Listed here are 13 films that contain silicon together with their density of states near the Fermi level, mean nearest-neighbour distance, surface energy and work function, each obtained from a PBEsol calculation in GPAW.

```
crystal,crystal structure,film,DOS within 0.2 eV of the Fermi level (states/eV per atom),mean nearest-neighbour distance (Å),surface energy (J/m²),work function (eV)
VSi2(0001),P6_222,16.9 Å,0.78,2.4734,2.382,4.20
CaSiGe(11-20),R3m,11.7 Å,0.25,2.6084,0.963,3.14
TiMo2Si6(001),C222,6.5 Å,0.56,2.5094,2.337,4.33
CoRuSi2(100),P2_1,9.1 Å,0.49,2.3072,2.668,4.48
NbWSi4(100),C2/m,16.0 Å,0.44,2.5845,2.366,4.30
ZrTiSi2(010),P2_1/m,5.5 Å,0.55,2.4876,2.054,3.94
MoSi2(001),I4/mmm,15.7 Å,0.26,2.5589,2.623,4.49
WSi2(101),I4/mmm,11.9 Å,0.43,2.5612,2.425,5.08
MoSiC2(11-20),P6_3mc,7.7 Å,0.51,1.8877,2.086,4.68
CoNiSi2(001),P2_1,8.8 Å,0.49,2.2956,1.515,4.77
W3Si4Ge2(001),C2/m,9.0 Å,0.53,2.5421,2.905,4.20
Ti2AlSi3(010),Amm2,7.2 Å,0.64,2.5353,2.292,4.28
CoNiSi(100),Pnma,9.8 Å,0.95,2.2815,2.582,4.45
```

No consistent pattern links the surface energy to the work function among these crystals. At 2.905 J/m², the surface energy of W3Si4Ge2(001) is the highest listed, whereas that of CaSiGe(11-20), at 0.963 J/m², is the lowest.